## A table of maximum shift of a host atom and defect formation energy for nitrogen vacancies

The table below lists 15 nitrogen vacancies with their maximum shift of a host atom and defect formation energy, all of them calculated with PBEsol in VASP.

```
crystal,crystal structure,defect,max. shift of a host atom (Å),defect formation energy (eV)
Ge2SiN4,Cc,"N vacancy (site 3 of 4), cell of 27 atoms",0.252,3.37
TaNb3N4,Cm,"N vacancy (next to 4 Nb and 2 Ta), cell of 23 atoms",0.017,4.83
Zr2Hf2N3,R3m,"N vacancy (next to 3 Hf and 3 Zr), cell of 27 atoms",0.083,3.53
Al4GaInN6,P3m1,"N vacancy (site 2 of 6), cell of 35 atoms",0.059,5.72
Si3C3N8,Pm,"N vacancy (site 4 of 8), cell of 41 atoms",0.264,2.14
Sc4In3N7,R3m,"N vacancy (site 7 of 7), cell of 41 atoms",0.124,2.36
Hf3Sn3N8,R-3m,"N vacancy (next to 2 Hf and 2 Sn), cell of 27 atoms",0.160,1.65
Hf5CN4,I4/m,"N vacancy, cell of 29 atoms",0.067,3.73
Hf2Ti6CN7,I4/mmm,"N vacancy (site 2 of 3), cell of 31 atoms",0.070,2.89
Hf2CN,R-3m,"N vacancy, cell of 31 atoms",0.041,3.59
ScAl2N3,P3m1,"N vacancy (next to 1 Al and 3 Sc), cell of 23 atoms",0.033,4.42
HfTi3N4,P4/mmm,"N vacancy (next to 1 Hf and 5 Ti), cell of 31 atoms",0.079,2.97
Sc5Al3N8,P-6m2,"N vacancy (site 4 of 5), cell of 47 atoms",0.155,3.58
ZrN,NiAs type,"N vacancy, +1.5% biaxial strain in the (0001) plane, cell of 35 atoms",0.100,-0.35
HfTiCN,R3m,"N vacancy (next to 3 Hf and 3 Ti), cell of 31 atoms",0.081,3.23
```

Looking across the table, a higher defect formation energy tends to come with a smaller maximum shift of a host atom. The tendency does not hold for every pair. The N vacancy in Sc5Al3N8 has the higher defect formation energy (3.58 eV against 2.89 eV for the N vacancy in Hf2Ti6CN7), yet its maximum shift of a host atom of 0.155 Å is larger than that of the N vacancy in Hf2Ti6CN7, at 0.070 Å. The N vacancy in Hf2CN and the N vacancy in Sc5Al3N8 have nearly the same defect formation energy, 3.59 eV and 3.58 eV, yet their maximum shifts of a host atom are clearly apart, at 0.041 Å and 0.155 Å. The mean defect formation energy is 4.57 eV for the 3 crystals that contain aluminium and 2.83 eV for all the rest. The N vacancy in Al4GaInN6 comes out with the highest defect formation energy in the table, 5.72 eV, while the N vacancy in ZrN has the lowest, -0.35 eV. All the defects are neutral, with energies taken for atoms exchanged with the pure elements.